### A table of point defects in crystals that contain nitrogen with their change in volume per atom and distance to the site's neighbours

The following table gives the calculated change in volume per atom and distance to the site's neighbours for each of 12 point defects in crystals that contain nitrogen. All values were obtained with PET-OMat-S in UPET.

| crystal | crystal structure | defect | change in volume (%) | mean distance to neighbours (Å) |
|---|---|---|---|---|
| B3PN2 | Cmc2_1 | 5.56% Si | 2.81 | 1.775 |
| Si3N4 | I-43d | 16.7% Ga | 4.74 | 1.893 |
| Si2GeN4 | spinel | O-doped, cell of 28 atoms | 0.25 | 1.989 |
| Al2GaN3 | P3m1 | 8.33% Mg | 1.36 | 2.064 |
| ZnSiN2 | R3m | In-doped, cell of 28 atoms | 3.23 | 2.066 |
| MoN | P6_3/mmc | 6.25% W | 0.12 | 2.144 |
| V2W5N7 | Amm2 | 7.14% C | 0.14 | 2.181 |
| ZrTiN2 | P4/mmm | 25% Hf | -0.54 | 2.200 |
| ScN | P6_3/mmc | Sn-doped, cell of 32 atoms | 0.37 | 2.205 |
| TaNbCN | R3m | Zr-doped, cell of 28 atoms | 0.67 | 2.282 |
| Sc3TiN4 | Pm-3m | 8.33% Cd | 1.29 | 2.326 |
| ZrHfN2 | P4/nmm | P-doped, cell of 32 atoms | 3.44 | 2.437 |

Of the crystals in the table, P-doped ZrHfN2 has the largest distance to the site's neighbours, at 2.437 Å, and B3PN2 with 5.56% Si the smallest, at 1.775 Å. No clear tendency links the change in volume per atom with the distance to the site's neighbours in this set of crystals. If we separate the 3 crystals that contain silicon from the rest, we find a mean distance to the site's neighbours of 1.983 Å for them and of 2.179 Å for the others.